# Crystals of space group R3: band gaps

For 14 crystals of space group R3 I ran HSE06@PBE calculations in GPAW 26.7.0. The table gives the resulting band gaps. The geometries come from an earlier PBE relaxation. The mean atomic mass is not a calculated result. It follows from the formula.

| crystal | mean atomic mass (u) | band gap (eV) |
|---|---|---|
| AlGa2As3 | 65 | 1.16 |
| CaCdSn2O6 | 49 | 3.19 |
| NaLiNbSbS6 | 44 | 1.38 |
| Al3GaIn4O12 | 40 | 3.70 |
| Ca2NbAlS6 | 39 | 2.36 |
| TaNbH2O6 | 37 | 4.26 |
| Mg2Zn2Ge3SnO12 | 35 | 4.15 |
| LuAl3O6 | 35 | 6.81 |
| Li2NbSbO6 | 32 | 4.69 |
| AlGaO3 | 29 | 5.39 |
| Li2NbAsO6 | 28 | 4.62 |
| Al2GaN3 | 28 | 4.49 |
| Li2NbPO6 | 23 | 5.12 |
| NaTeH6O6F | 18 | 5.48 |

A larger band gap tends to go with a lower mean atomic mass, though not in every case. Compare LuAl3O6 and Li2NbAsO6. The band gap of LuAl3O6 is larger (6.81 eV against 4.62 eV), but its mean atomic mass, 35 u, is higher than that of Li2NbAsO6, 28 u. Replacing one element by the next in its group gives no steady trend in the band gap: Li2NbPO6 5.12 eV, Li2NbAsO6 4.62 eV, Li2NbSbO6 4.69 eV. Not all of these crystals are known to be makeable. Some are only hypothetical, and calculations like these do not settle the question.